Data set: lattice parameter a and band gap of crystals of space group I-42d

Each row holds one of 6 crystals of space group I-42d, with its lattice parameter a and band gap as calculated by optPBE-vdW in VASP.

```
crystal,a (Å),band gap (eV)
NaAlTe2,7.173,2.145
AlAgTe2,6.450,1.017
InCuTe2,6.327,0.000
ZnSnAs2,5.972,0.000
CuInS2,5.607,0.000
LiAlS2,5.583,3.700
```

The lattice parameter a and the band gap show no clear relation in this table. With lattice parameters a of 5.607 Å and 5.583 Å, CuInS2 and LiAlS2 are almost alike in this respect. Their band gaps, 0.000 eV and 3.700 eV, are not. NaAlTe2 has the largest lattice parameter a in the table, at 7.173 Å, and LiAlS2 has the smallest, at 5.583 Å.